**Crystals that contain antimony: minimum direct gaps**

We calculated the minimum direct gaps of 13 crystals that contain antimony with r2SCAN, using GPAW 26.7.0. The table collects the results. All structures were first relaxed with PBEsol. The calculations here then started from them. Mean atomic mass comes straight from the formula, not from the calculations.

```
crystal         structure  minimum direct gap (eV)  mean atomic mass (u)
Ga3In3Sb2As4           Cm                    0.177                    91
GaSb          zinc blende                    0.534                    96
Li2AgSb             F-43m                    0.769                    61
CaTiSb2S6              R3                    0.835                    52
Al2SbAs             F-43m                    0.950                    63
Al7SbAs2P4             Cm                    1.014                    42
Na3Sb            P6_3/mmc                    1.017                    48
Ga2Sb2As3P             Pm                    1.082                    80
Mg2SbCl               R3m                    1.087                    51
Al3Sb2P             I-4m2                    1.202                    59
B2SbP                P3m1                    1.355                    44
CsRbTlSbCl6         F-43m                    1.427                    76
Tl3SbS3               R3m                    1.467                   119
```

Knowing the mean atomic mass of a crystal in this table tells us little about its minimum direct gap. The minimum direct gap ranges from 0.177 eV for Ga3In3Sb2As4 up to 1.467 eV for Tl3SbS3. Split the table: 3 crystals contain gallium. Their mean minimum direct gap is 0.598 eV, against 1.112 eV for the rest.